## Calculated net spin moment per atom and density of states near the Fermi level of sheets that contain iron

Listed are 9 sheets that contain iron with their net spin moment per atom and density of states near the Fermi level, each calculated with PBE in GPAW 26.7.0. All structures used here had previously been relaxed with PBEsol.

| crystal | net moment per atom (μB) | DOS within 0.2 eV of the Fermi level (states/eV per atom) |
|---|---|---|
| CdFePBr | 0.8 | 0.4 |
| VFeTe2S2 | 0.0 | 0.4 |
| Fe2BiCl | 1.3 | 0.4 |
| MnFePBr | 0.9 | 0.6 |
| MnFeTe2 | 0.9 | 0.6 |
| FeRuTeC | 0.4 | 0.8 |
| FeRuSeC | 0.3 | 0.8 |
| FeICl | 1.3 | 0.9 |
| FeRuCS | 0.2 | 0.9 |

Among the crystals, 3 contain carbon. Their mean net spin moment per atom is 0.3 μB, that of the others 0.9 μB. The values of density of states near the Fermi level and net spin moment per atom in the table appear unrelated.